This table holds electron affinity, mean nearest-neighbour distance and ionisation energy for 10 films that contain antimony. The values come from PBE calculations run in the unnamed code.

| crystal | crystal structure | film | electron affinity (eV) | mean nearest-neighbour distance (Å) | ionisation energy (eV) |
|---|---|---|---|---|---|
| Al4BiSbAs2(11-20) | R3m | 6.4 Å | 4.853 | 2.5364 | 4.9 |
| BaSb2O6(11-20) | P-31m | 8.1 Å | 4.822 | 2.0376 | 6.9 |
| CaSb2O6(11-20) | P-31m | 5.3 Å | 4.755 | 1.9748 | 6.9 |
| GaAlSb2(11-20) | R3m | 6.6 Å | 4.652 | 2.6848 | 4.7 |
| Ga5Sb3P2(110) | – | 11 Å, P at the surface | 4.601 | 2.5333 | 4.7 |
| Ga3SbAs2(11-20) | P3m1 | 6.3 Å | 4.577 | 2.5133 | 4.9 |
| ZnSiSb2(11-20) | R3m | 4.3 Å | 4.352 | 2.5433 | 5.0 |
| AlGa2In2Sb5(11-20) | R3m | 9.0 Å | 3.904 | 2.7323 | 4.6 |
| AlIn4Sb3As2(11-20) | R3m | 4.5 Å | 3.709 | 2.6620 | 5.0 |
| Al4Ga6Bi5Sb5(11-20) | – | 9 Å, Bi at the surface | 3.678 | 2.6962 | 4.2 |

In most pairs, the crystal with the larger electron affinity has the smaller mean nearest-neighbour distance. An exception appears with Al4BiSbAs2(11-20) (electron affinity 4.853 eV, mean nearest-neighbour distance 2.5364 Å) and CaSb2O6(11-20) (electron affinity 4.755 eV, mean nearest-neighbour distance 1.9748 Å): the crystal with the larger electron affinity, Al4BiSbAs2(11-20), has the larger mean nearest-neighbour distance. The electron affinity ranges from 3.678 eV for Al4Ga6Bi5Sb5(11-20) up to 4.853 eV for Al4BiSbAs2(11-20). For the 5 crystals that contain aluminium, the mean electron affinity is 4.159 eV. For all other crystals it is 4.621 eV.